### Computed energy above the bulk and mean nearest-neighbour distance of sheets that contain sulfur

I computed energy above the bulk and mean nearest-neighbour distance for 16 sheets that contain sulfur with PET-OMat-S+D3(BJ), using UPET 0.3.1. The results are in the table.

| crystal | form | energy above the bulk (J/m²) | mean nearest-neighbour distance (Å) |
|---|---|---|---|
| Mo3TeSe4S | single layer | 0.55 | 2.507 |
| Hf2SnSe3S3 | 2 layers | 0.40 | 2.593 |
| In6Te3Se2S | 2 layers | 0.31 | 2.718 |
| Hf2TeSeS2 | single layer | 0.40 | 2.616 |
| HfSn3S8 | single layer | 0.32 | 2.567 |
| CrMoSO5 | 2 layers | 0.27 | 1.719 |
| In2S3 | 3 layers | 0.35 | 2.583 |
| Mo2Se3S | 2 layers | 0.56 | 2.462 |
| HfSeS | single layer | 0.40 | 2.585 |
| Sn3Se5S | single layer | 0.36 | 2.670 |
| ZrHfS4 | single layer | 0.41 | 2.545 |
| CaBiS2F | single layer | 0.67 | 2.507 |
| TaIrS4 | 2 layers | 0.49 | 2.394 |
| Bi2S3 | single layer | 0.32 | 2.779 |
| W2MoS6 | single layer | 0.50 | 2.406 |
| SnP2S6 | single layer | 0.28 | 2.093 |

The mean nearest-neighbour distance does not track the energy above the bulk here, as far as I can see. Bi2S3 has the largest mean nearest-neighbour distance in the table, 2.779 Å. CrMoSO5 has the smallest, 1.719 Å.